We calculated elastic constant C33 and elastic constant C12 for 12 crystals of space group I4/mmm that contain tin. The method was PET-OMAD-S and the program was UPET. The results are collected in the table below.

| crystal | C33 (GPa) | C12 (GPa) |
|---|---|---|
| In2AgSn2 | 57.00 | 43 |
| ZnSn4Te5 | 115.01 | 48 |
| SnPb4Se5 | 124.90 | 57 |
| Cd2SnS3 | 136.74 | 61 |
| AuPdSn | 219.71 | 100 |
| Au2Sn | 178.88 | 98 |
| In2AuSn2 | 59.13 | 49 |
| Na2Mg5Sn3 | 42.87 | 9 |
| Sn4PbSe5 | 129.47 | 60 |
| LaScSn | 93.78 | 8 |
| Cs2Mg5Sn3 | 25.97 | 2 |
| Rb2Mg5Sn3 | 26.53 | -1 |

The highest elastic constant C12 in this set belongs to AuPdSn, and the lowest elastic constant C12 belongs to Rb2Mg5Sn3. Their values are 100 GPa and -1 GPa. Sorting the rows by elastic constant C12 reveals a pattern. Crystals whose elastic constant C12 is higher tend to have an elastic constant C33 that is higher, though not in every case. In2AgSn2 and LaScSn go against this tendency. In2AgSn2 has the higher elastic constant C12 of the two (43 GPa and 8 GPa), but its elastic constant C33 of 57.00 GPa is lower than that of LaScSn, which is 93.78 GPa. For the elastic constant C12, a mean of 3 GPa holds for the 3 crystals that contain magnesium, and a mean of 58 GPa for the others.